Comparing films that contain potassium by band gap, surface energy and work function

For each of 14 films that contain potassium, the table gives the band gap, surface energy and work function, computed with PBEsol using the VASP code.

| crystal | crystal structure | film | band gap (eV) | surface energy (J/m²) | work function (eV) |
|---|---|---|---|---|---|
| CsK3(110) | P4/mmm | 7.6 Å | 0.00 | 0.10 | 2.2 |
| KLaNb2O6(100) | I-42m | 11.3 Å | 0.00 | 1.26 | 3.0 |
| K5Ba2Sb3(100) | I4/mmm | 8.7 Å | 0.00 | 0.35 | 2.5 |
| KIn3(110) | Fm-3m | 10.7 Å | 0.00 | 0.19 | 2.7 |
| KHg2(110) | Imma | 4.3 Å | 0.00 | 0.33 | 2.7 |
| KMnFeAs2(110) | Cmme | 7.3 Å | 0.00 | 1.04 | 3.7 |
| KMnCoAs2(100) | I-4m2 | 7.6 Å | 0.00 | 0.99 | 3.8 |
| KCrS2(11-20) | R-3m | 5.4 Å | 0.00 | 0.59 | 3.2 |
| KNbS2(11-20) | P6_3/mmc | 8.5 Å | 0.00 | 1.14 | 2.7 |
| KAgMo2C2(11-20) | P-6m2 | 4.7 Å | 0.00 | 1.31 | 3.2 |
| K2Au3(100) | Immm | 4.8 Å | 0.00 | 0.48 | 3.5 |
| K2MoCl6(111) | Fm-3m | 22.5 Å | 0.00 | 0.07 | 5.1 |
| K2PdO2(010) | Immm | 7.9 Å | 0.00 | 0.60 | 2.3 |
| KNi2Se2(101) | I4/mmm | 7.4 Å | 0.00 | 0.43 | 3.9 |

The surface energy spans the range from 0.07 J/m² for K2MoCl6(111) to 1.31 J/m² for KAgMo2C2(11-20). In this table, the surface energy does not rise or fall in any consistent way with the work function.